Change in volume per atom and distance to the site's neighbours across a set of point defects in crystals that contain oxygen

Calculated with SevenNet-0 in SevenNet 0.13.0, the change in volume per atom and distance to the site's neighbours of 20 point defects in crystals that contain oxygen are collected in the table below.

```
crystal	crystal structure	defect	change in volume (%)	mean distance to neighbours (Å)
Na2CO3	C2/m	25% B	0.86	1.37
WMoO6	P4mm	8.33% N	1.40	1.76
SnSiO4	P2_1	F-doped, cell of 24 atoms	1.55	1.78
ZrHfSi2O8	I-4m2	Ga-doped, cell of 48 atoms	1.47	1.82
SiGeN2O	Cm	Ga-doped, cell of 30 atoms	3.28	1.88
Si3GeO8	Immm	Ga-doped, cell of 36 atoms	2.86	1.94
SnO2	P4_2/mnm	Ge-doped, cell of 24 atoms	-2.89	1.96
LiAl10CuO16	P2/m	Zn-doped, cell of 28 atoms	1.42	1.96
PtRhO4	Cmmm	Fe-doped, cell of 24 atoms	-0.99	2.01
BaSrTi2O6	R3m	Fe-doped, cell of 30 atoms	-0.46	2.04
TiRuO4	Cmmm	25% N	4.88	2.06
ScFe2BiO6	R3	Zr-doped, cell of 40 atoms	0.92	2.14
GeO2	P3_221	16.7% Bi	7.10	2.15
ScInSiGeO7	P1	P-doped, cell of 33 atoms	3.19	2.16
Mg5ZnO6	C2/m	F-doped, cell of 24 atoms	2.51	2.24
ZrHf2TiO8	I-4	Sc-doped, cell of 24 atoms	1.23	2.25
MgSb2O6	P4_2/mnm	Cl-doped, cell of 36 atoms	4.08	2.36
Sr2TiFeO6	Fm-3m	Ba-doped, cell of 40 atoms	1.29	2.84
K2CaC2O6	R-3m	Ba-doped, cell of 44 atoms	-0.02	2.95
LuBi2ClO4	P4/mmm	Br-doped, cell of 32 atoms	1.01	3.65
```

The change in volume per atom gives no clear indication of the distance to the site's neighbours here. At 3.65 Å, the distance to the site's neighbours of Br-doped LuBi2ClO4 is the largest in the set. That of Na2CO3 with 25% B, 1.37 Å, is the smallest.